Below are the ionisation energy, minimum direct gap and electron affinity of 6 films that contain gallium. They come from vdW-DF-cx calculations in VASP. The crystal structures were relaxed with PBE beforehand.

| crystal | crystal structure | film | ionisation energy (eV) | minimum direct gap (eV) | electron affinity (eV) |
|---|---|---|---|---|---|
| BaGaCuP2(100) | I-4m2 | 7.9 Å | 3.76 | 0.25 | 3.507 |
| AlGa2As3(010) | Imm2 | 18.3 Å | 5.16 | 0.97 | 4.246 |
| GaN(110) | zinc blende | 4.8 Å | 5.67 | 1.66 | 4.512 |
| AlGa2Sb2As(11-20) | P3m1 | 4.3 Å | 5.16 | 1.47 | 3.865 |
| CsGaS2(001) | C2/c | 5.5 Å | 5.01 | 2.65 | 2.378 |
| AlGaTlP3(010) | Imm2 | 4.0 Å | 5.36 | 1.34 | 4.015 |

For electron affinity, GaN(110) stands at the top with 4.512 eV. CsGaS2(001) stands at the bottom with 2.378 eV. A trend links the two properties. When the electron affinity is larger, the ionisation energy is usually higher as well. An exception is BaGaCuP2(100). Its electron affinity of 3.507 eV is larger than the 2.378 eV of CsGaS2(001). Its ionisation energy of 3.76 eV is lower than the 5.01 eV of CsGaS2(001).